## Distance to the site's neighbours, substitution energy and change in volume per atom of hafnium-doped crystals

The table below lists the distance to the site's neighbours, substitution energy and change in volume per atom of 10 hafnium-doped crystals, calculated with SevenNet-l3i5 in SevenNet.

| crystal | crystal structure | defect | mean distance to neighbours (Å) | substitution energy (eV) | change in volume (%) |
|---|---|---|---|---|---|
| Cu | fcc | Hf-doped, cell of 27 atoms | 2.6305 | 0.283 | 3.2 |
| ScCuSi | P-62m | Hf-doped, cell of 27 atoms | 3.0039 | 0.168 | -0.3 |
| Zr4Co7Si6 | Im-3m | Hf-doped, cell of 34 atoms | 2.7540 | 0.008 | -0.2 |
| ZrV2 | cubic Laves | Hf-doped, cell of 24 atoms | 3.0733 | -0.087 | -0.2 |
| YZrN2 | R-3m | Hf-doped, cell of 28 atoms | 2.2679 | -0.252 | -0.4 |
| NbPt2Si3 | Pmc2_1 | Hf-doped, cell of 24 atoms | 2.8106 | -0.373 | 1.2 |
| CrMoC2 | P6_3/mmc | Hf-doped, cell of 32 atoms | 2.2468 | -0.513 | 1.1 |
| Zr3TiO8 | I-42m | Hf-doped, cell of 24 atoms | 2.0366 | -0.610 | -0.2 |
| LuVS4 | I4_1/amd | Hf-doped, cell of 36 atoms | 2.3566 | -1.263 | 2.1 |
| Ta2WMoN4 | P-6m2 | Hf-doped, cell of 32 atoms | 2.2362 | -3.142 | 0.1 |

As a rule, though not without exception, a crystal with a larger distance to the site's neighbours also has a higher substitution energy. An exception: Hf-doped ZrV2 has a larger distance to the site's neighbours than Hf-doped Cu (3.0733 Å and 2.6305 Å), but the substitution energy of Hf-doped ZrV2, -0.087 eV, is lower than that of Hf-doped Cu, 0.283 eV. The highest substitution energy in the table belongs to Hf-doped Cu, with 0.283 eV. The lowest belongs to Hf-doped Ta2WMoN4, with -3.142 eV. Compare Hf-doped CrMoC2 and Hf-doped Ta2WMoN4. Their distances to the site's neighbours are close (2.2468 Å and 2.2362 Å), while their substitution energies are not (-0.513 eV and -3.142 eV). The defects carry no charge. Atoms added or removed are exchanged with the pure elements.